This table reports the mean nearest-neighbour distance, transverse speed of sound and minimum optical phonon frequency of 18 crystals that contain cobalt, calculated with EAM using LAMMPS 22 Jul 2025.

| crystal | structure | mean nearest-neighbour distance (Å) | transverse speed of sound (km/s) | min. optical phonon at Γ (cm⁻¹) |
|---|---|---|---|---|
| CoAg3 | Cu3Au type | 2.8064 | 2.1 | 120.0 |
| CoAg3 | R-3m | 2.7259 | 2.0 | 57.8 |
| CoAgAu2 | C2/m | 2.7220 | 1.7 | 76.1 |
| CoAg2 | I4/mmm | 2.7050 | 2.2 | 104.3 |
| CoNiPd2 | Pmmm | 2.6363 | 2.3 | 92.2 |
| Fe2CoPd3 | Amm2 | 2.6103 | 2.1 | 74.4 |
| Fe2Co2NiPd3 | P2/m | 2.5840 | 2.3 | 47.1 |
| Co2NiPd | Cmmm | 2.5824 | 2.5 | 94.6 |
| Co2Cu2Ag | C2/m | 2.5742 | 1.9 | 124.5 |
| CoNiPd2 | P3m1 | 2.5603 | 2.2 | 66.9 |
| CoNi2Pd | P-6m2 | 2.5161 | 2.4 | 69.1 |
| CoCu | C2 | 2.5110 | 2.6 | 120.9 |
| CoCu | Amm2 | 2.5073 | 2.6 | 119.3 |
| CoNi2Pt | C2/m | 2.5045 | 2.2 | 108.3 |
| Co3NiCu | R3m | 2.4980 | 2.7 | 75.3 |
| CoNi2Pt | Pmmm | 2.4901 | 2.2 | 89.7 |
| Co2Ni9Pt | P4/mmm | 2.4861 | 2.7 | 89.5 |
| Fe4Co3Ni | I4/mmm | 2.4541 | 2.7 | 140.4 |

Across the table, the minimum optical phonon frequency ranges from 47.1 cm⁻¹ for Fe2Co2NiPd3 to 140.4 cm⁻¹ for Fe4Co3Ni. Within this set, the minimum optical phonon frequency does not follow the mean nearest-neighbour distance in any obvious way.